### Films with (11-20) faces: band gap, ionisation energy and electron affinity

Using VASP 6.6.1 at the HSEsol level, the band gap, ionisation energy and electron affinity were obtained for 16 films with (11-20) faces. They are listed below. Before these calculations, the structures were relaxed with PBE.

| crystal | crystal structure | film | band gap (eV) | ionisation energy (eV) | electron affinity (eV) |
|---|---|---|---|---|---|
| CuAgCl2(11-20) | P3m1 | 3.9 Å | 2.957 | 6.3 | 3.4 |
| ZnTe(11-20) | wurtzite | 8.7 Å | 2.792 | 6.0 | 3.2 |
| AlInSbP(11-20) | P3m1 | 4.3 Å | 2.377 | 5.9 | 3.5 |
| HgZnTe2(11-20) | P3m1 | 9.0 Å | 1.828 | 5.8 | 4.0 |
| GaInAs2(11-20) | R3m | 4.2 Å | 2.188 | 5.7 | 3.5 |
| GaAlAs2(11-20) | R3m | 10.2 Å | 1.395 | 5.6 | 4.2 |
| InSb(11-20) | wurtzite | 4.7 Å | 1.962 | 5.5 | 3.5 |
| In2SbAs(11-20) | P3m1 | 6.8 Å | 1.287 | 5.4 | 4.2 |
| In3SbAsP(11-20) | P3m1 | 8.9 Å | 1.368 | 5.3 | 4.0 |
| Al2CS(11-20) | R3m | 13.8 Å | 1.583 | 5.3 | 3.7 |
| PbSnS2(11-20) | R-3m | 4.2 Å | 2.080 | 5.3 | 3.2 |
| Si2Ge(11-20) | P3m1 | 7.9 Å, H-capped | 1.835 | 5.1 | 3.3 |
| SnPb2SeS2(11-20) | P3m1 | 8.5 Å | 1.578 | 4.9 | 3.3 |
| SiGe(11-20) | P-3m1 | 11.9 Å, H-capped | 1.499 | 4.9 | 3.4 |
| SnPbTeS(11-20) | R3m | 11.0 Å | 0.854 | 4.8 | 4.0 |
| NaAuTe(11-20) | P6_3/mmc | 4.7 Å | 1.203 | 4.1 | 2.9 |

Crystals with a larger band gap mostly have a higher ionisation energy as well. Si2Ge(11-20) and GaAlAs2(11-20) go against this: Si2Ge(11-20) has the larger band gap (1.835 eV against 1.395 eV), yet its ionisation energy is lower (5.1 eV against 5.6 eV). CuAgCl2(11-20) has the largest band gap in the table (2.957 eV) and SnPbTeS(11-20) the smallest (0.854 eV).